Shear modulus and volume per atom of crystals of space group P4/mmm

Collected below are 10 crystals of space group P4/mmm and their shear modulus and volume per atom, each value the result of a SevenNet-0 calculation in SevenNet 0.13.0.

\begin{tabular}{lrr}
\hline
crystal & shear modulus (GPa) & volume per atom (Å³) \\
\hline
BaNaTa2O6 & 87 & 13.42 \\
HfTaO4 & 86 & 10.71 \\
CaHf2PbO6 & 82 & 14.05 \\
Ba2TiNbO6 & 82 & 13.79 \\
Ba2TiPbO6 & 76 & 14.76 \\
HfTa3O8 & 75 & 10.63 \\
Sr3MgO4 & 53 & 16.01 \\
MgZnTe2 & 23 & 25.49 \\
HfNbRu2Mo4 & 22 & 16.24 \\
SrCa6Ge & 5 & 37.12 \\
\hline
\end{tabular}

BaNaTa2O6 tops the list for shear modulus with 87 GPa, while SrCa6Ge comes last with 5 GPa. As a rule, the volume per atom falls as the shear modulus rises in this table. CaHf2PbO6 and HfTa3O8 go against this tendency. CaHf2PbO6 has the higher shear modulus (82 GPa against 75 GPa), yet its volume per atom is larger than that of HfTa3O8: 14.05 Å³ compared with 10.63 Å³. For shear modulus, the 7 crystals that contain oxygen average 77 GPa, against 17 GPa for the others.